**Tabulated density and Fermi velocity of crystals of two elements**

This table collects the density and Fermi velocity of 10 crystals of two elements. Each value was calculated in Quantum ESPRESSO 7.5 with PBE+D2.

<table>
<tr><th>crystal</th><th>density (g/cm³)</th><th>mean Fermi velocity (×10⁵ m/s)</th></tr>
<tr><td>NbMo (Cmmm)</td><td>9.332</td><td>7.479</td></tr>
<tr><td>NbMo (CsCl type)</td><td>9.324</td><td>8.378</td></tr>
<tr><td>NiGe (CsCl type)</td><td>8.596</td><td>6.574</td></tr>
<tr><td>MoP (WC type)</td><td>7.332</td><td>6.098</td></tr>
<tr><td>CuI (rock salt)</td><td>7.085</td><td>4.002</td></tr>
<tr><td>LiPd (WC type)</td><td>7.076</td><td>7.759</td></tr>
<tr><td>ScAg (CsCl type)</td><td>6.251</td><td>4.347</td></tr>
<tr><td>MoSi2 (P6/mmm)</td><td>6.166</td><td>6.504</td></tr>
<tr><td>AlFe (CsCl type)</td><td>5.969</td><td>3.234</td></tr>
<tr><td>MoSi2 (fluorite)</td><td>5.223</td><td>4.287</td></tr>
</table>

In general, a higher density goes with a higher Fermi velocity, although the trend is not strict. The trend does not hold for CuI and MoSi2 (P6/mmm). Although the density of CuI is higher, at 7.085 g/cm³ compared with 6.166 g/cm³, its Fermi velocity is lower: 4.002 ×10⁵ m/s against 6.504 ×10⁵ m/s.

Likewise, NiGe has a higher density than LiPd (8.596 g/cm³ versus 7.076 g/cm³), while its Fermi velocity is lower, at 6.574 ×10⁵ m/s against 7.759 ×10⁵ m/s. The Fermi velocity of ScAg is 4.347 ×10⁵ m/s and that of MoSi2 (P6/mmm) is 6.504 ×10⁵ m/s, a clear difference, even though their density is nearly equal at 6.251 g/cm³ and 6.166 g/cm³. The highest Fermi velocity in the table belongs to NbMo (CsCl type) (8.378 ×10⁵ m/s), the lowest to AlFe (3.234 ×10⁵ m/s).